Crystals with the rock-salt structure that contain selenium: density and mean nearest-neighbour distance

The density and mean nearest-neighbour distance below are computed values. We got them with vdW-DF-cx in SIESTA 5.4.2, for 7 crystals with the rock-salt structure that contain selenium. The mean atomic mass is here for reference. It's fixed by the formula, not computed.

```
crystal  mean atomic mass (u)  density (g/cm³)  mean nearest-neighbour distance (Å)
MgSe                    51.64             4.09                                 2.76
CuSe                    71.26             6.93                                 2.57
GeSe                    75.80             5.52                                 2.84
YSe                     83.94             5.94                                 2.86
SnSe                    98.84             5.94                                 3.02
LuSe                   126.97             9.64                                 2.80
PbSe                   143.09             8.08                                 3.09
```

Now compare the mean atomic mass with the mean nearest-neighbour distance. A higher mean atomic mass mostly comes with a larger mean nearest-neighbour distance. Here's an exception. The mean atomic mass of LuSe, 126.97 u, is higher than the 83.94 u of YSe. Even so, the mean nearest-neighbour distance of LuSe is smaller: 2.80 Å, where YSe has 2.86 Å. Which crystal has the largest mean nearest-neighbour distance? That's PbSe, at 3.09 Å. The smallest belongs to CuSe, at 2.57 Å.